Entropy at 298 K and heat capacity at 300 K in crystals of two elements, computed values

Calculated values only: entropy at 298 K and heat capacity at 300 K of 10 crystals of two elements, obtained with UPET at the PET-OMAD-S level.

| crystal | structure | entropy at 298 K (J/(K·mol of atoms)) | isobaric heat capacity at 300 K (J/(K·mol of atoms)) |
|---|---|---|---|
| YZn | CsCl type | 42.45 | 24.7 |
| ScCd | CsCl type | 39.74 | 24.5 |
| Hf3Be | P6_3/mmc | 37.56 | 23.5 |
| Cu3Rh | Cu3Au type | 32.48 | 24.2 |
| TiMo | Cmmm | 30.27 | 23.5 |
| LiMg7 | P-6m2 | 30.23 | 24.1 |
| BaO2 | I4/mmm | 30.22 | 23.1 |
| Si5Sn3 | P-43m | 29.55 | 22.0 |
| AlRu | P2_13 | 25.90 | 22.5 |
| ScN | rock salt | 14.85 | 18.9 |

At 42.45 J/(K·mol of atoms), the entropy at 298 K of YZn is the highest in the set, while ScN sits at the bottom with 14.85 J/(K·mol of atoms). In general, entropy at 298 K and heat capacity at 300 K go up together here, with a few departures. Hf3Be and LiMg7 go against this: Hf3Be has the higher entropy at 298 K (37.56 J/(K·mol of atoms) against 30.23 J/(K·mol of atoms)), yet its heat capacity at 300 K is lower, 23.5 J/(K·mol of atoms) against 24.1 J/(K·mol of atoms).